The table below lists the volume per atom, Fermi velocity and density of states near the Fermi level of 9 crystals that contain titanium, all calculated with PBEsol in VASP.

\begin{tabular}{lrrr}
\hline
crystal & volume per atom (Å³) & mean Fermi velocity (×10⁵ m/s) & DOS within 0.2 eV of the Fermi level (states/eV per atom) \\
\hline
TiTeO (P3m1) & 18.60 & 2.0 & 0.67 \\
HfTiSi (R3m) & 18.57 & 2.5 & 0.43 \\
TiAg (WC type) & 16.39 & 2.7 & 1.29 \\
TiCu2Pt (Heusler) & 13.24 & 2.9 & 1.12 \\
Ti2NiIr (Heusler) & 13.93 & 3.2 & 0.98 \\
TiCoPtRu (Pmmm) & 13.15 & 3.4 & 0.98 \\
TiGe (I-4m2) & 16.55 & 3.6 & 0.38 \\
TiMo (R-3m) & 15.70 & 4.2 & 1.24 \\
TiVMnRu (P4mm) & 12.81 & 4.3 & 0.30 \\
\hline
\end{tabular}

At the top end for volume per atom is TiTeO with 18.60 Å³. At the bottom is TiVMnRu with 12.81 Å³. Going up in Fermi velocity, the volume per atom mostly goes down: a higher Fermi velocity tends to come with a smaller volume per atom. It doesn't hold for TiGe and TiCu2Pt. With 3.6 ×10⁵ m/s against 2.9 ×10⁵ m/s, TiGe has the higher Fermi velocity of the two, yet its volume per atom (16.55 Å³) is larger than that of TiCu2Pt (13.24 Å³). TiMo also goes against the trend when compared with TiCoPtRu. Its Fermi velocity is higher at 4.2 ×10⁵ m/s against 3.4 ×10⁵ m/s, while its volume per atom is larger at 15.70 Å³ against 13.15 Å³.